We computed outward shift of the neighbours, gap between filled and empty levels and maximum shift of a host atom with PBE in VASP 6.6.1 for 6 point defects in crystals that contain zinc, and the table gives the results.

| crystal | crystal structure | defect | mean outward shift of neighbours (Å) | gap between filled and empty levels (eV) | max. shift of a host atom (Å) |
|---|---|---|---|---|---|
| Cu2ZnSnSe4 | I-42m | Cu vacancy, cell of 31 atoms | −0.084 | 0.00 | 0.122 |
| Zn2HgSn3P6 | P-4m2 | Sn vacancy (site 2 of 2), cell of 23 atoms | −0.076 | 0.00 | 0.167 |
| Zn2SiGeN4 | Pc | Ge-on-Zn antisite (site 1 of 2), cell of 32 atoms | 0.150 | 1.06 | 0.301 |
| MgZn3O4 | Amm2 | Mg vacancy, cell of 31 atoms | 0.261 | 0.00 | 0.355 |
| Zn5CdO6 | P3m1 | O vacancy (site 1 of 6), cell of 35 atoms | −0.166 | 0.81 | 0.453 |
| MgZn2O3 | Cm | O vacancy (site 2 of 6), cell of 23 atoms | −0.032 | 1.35 | 0.762 |

If you compare crystals two at a time, the one with the larger gap between filled and empty levels mostly also has the larger maximum shift of a host atom. Look at the Ge-on-Zn antisite in Zn2SiGeN4 and the Mg vacancy in MgZn3O4 to see that the rule is not strict: the Ge-on-Zn antisite in Zn2SiGeN4 has a larger gap between filled and empty levels (1.06 eV against 0.00 eV), but a smaller maximum shift of a host atom (0.301 Å against 0.355 Å).